# Calculated elastic constant C44, mean nearest-neighbour distance and Poisson's ratio of crystals that contain ruthenium

All values below come from PET-OMat-S calculations in UPET and give the elastic constant C44, mean nearest-neighbour distance and Poisson's ratio of 13 crystals that contain ruthenium.

| crystal | structure | C44 (GPa) | mean nearest-neighbour distance (Å) | Poisson's ratio |
|---|---|---|---|---|
| NiIrRu | P3m1 | 119 | 2.6041 | 0.270 |
| Ti2Al3PtRu4 | R3m | 114 | 2.5922 | 0.276 |
| NiRu2 | CdI2 type | 109 | 2.6192 | 0.280 |
| VRu | CsCl type | 93 | 2.6031 | 0.363 |
| Zr2FeRuSe2 | R3m | 78 | 2.5450 | 0.241 |
| Ti3TaNb4Ru8 | P4mm | 76 | 2.6873 | 0.342 |
| Hf2RuN3 | I4/mmm | 75 | 2.1455 | 0.296 |
| Ta2CuRu | P4/mmm | 72 | 2.7069 | 0.428 |
| NbCrRu4N6 | P-3m1 | 69 | 2.0957 | 0.383 |
| TaRuC2 | P4/mmm | 63 | 2.2005 | 0.351 |
| HfNbRu4Si4 | P4/mmm | 46 | 2.4809 | 0.361 |
| Al5NiRu | R3m | 32 | 2.6035 | 0.347 |
| Ni2RuGe6 | P-3m1 | 30 | 2.4924 | 0.391 |

Crystals with a higher Poisson's ratio tend to have a lower elastic constant C44. Not every pair follows the rule. The Poisson's ratio of Ta2CuRu is higher than that of Al5NiRu, 0.428 against 0.347, yet its elastic constant C44, 72 GPa, is higher than that of Al5NiRu, 32 GPa.